Crystals that contain oxygen: lattice thermal conductivity at 300 K, transverse speed of sound, Poisson's ratio and longitudinal speed of sound

This table covers 6 crystals that contain oxygen. Its columns give the lattice thermal conductivity at 300 K, transverse speed of sound, Poisson's ratio and longitudinal speed of sound, computed with PBEsol using VASP 6.6.1.

```
crystal,structure,lattice thermal conductivity at 300 K (W/(m K)),transverse speed of sound (km/s),Poisson's ratio,longitudinal speed of sound (km/s)
SnO2,rutile,38.4,3.58,0.3005,6.71
Li2O,antifluorite,21.2,5.94,0.1658,9.38
Ge3SnO8,Immm,20.6,4.17,0.2802,7.55
ZnCdO2,P-4m2,16.5,1.99,0.4059,4.99
GeO2,P3_221,6.1,2.43,0.2306,4.09
GeO2,I-42d,10.1,2.17,0.2361,3.70
```

Li2O has the highest longitudinal speed of sound here, 9.38 km/s. GeO2 (I-42d) has the lowest, 3.70 km/s. The longitudinal speed of sound and the transverse speed of sound tend to move together. A higher longitudinal speed of sound usually comes with a higher transverse speed of sound. There can be exceptions. Not every pair follows this. For ZnCdO2, the longitudinal speed of sound is 4.99 km/s, above the 4.09 km/s of GeO2 (P3_221). But the transverse speed of sound of ZnCdO2 is 1.99 km/s, which is lower than the 2.43 km/s of GeO2 (P3_221). Look at the 3 crystals that contain germanium. On average their longitudinal speed of sound is 5.11 km/s. For the rest it is 7.03 km/s.